This table holds mean nearest-neighbour distance, density and formation energy for 13 crystals of space group Im-3m, all calculated in VASP at the r2SCAN level.

```
crystal,mean nearest-neighbour distance (Å),density (g/cm³),formation energy (eV/atom)
Ca3Ag8,2.88,6.698,-0.213
Ca3Au8,2.85,11.419,-0.536
NbAg7,2.84,9.987,0.398
Mg4AgAu3,2.83,9.449,-0.529
In7Pt3,2.80,10.704,-0.526
V3Sb7,2.78,7.662,0.022
Cd7Pd3,2.77,8.739,-0.204
AgSe3,2.77,6.759,0.061
RuW7,2.72,18.622,0.093
YAl4Ni3,2.68,5.203,-0.036
Ca3Cu8,2.60,5.659,-0.084
Zr4Ni7Ge6,2.53,8.177,-0.640
Hf4Ni7Ge6,2.52,10.758,-0.593
```

Sorting by formation energy gives no recognisable pattern in mean nearest-neighbour distance. Down the group, mean nearest-neighbour distance does not change in one direction: Ca3Cu8 2.60 Å, Ca3Ag8 2.88 Å, Ca3Au8 2.85 Å.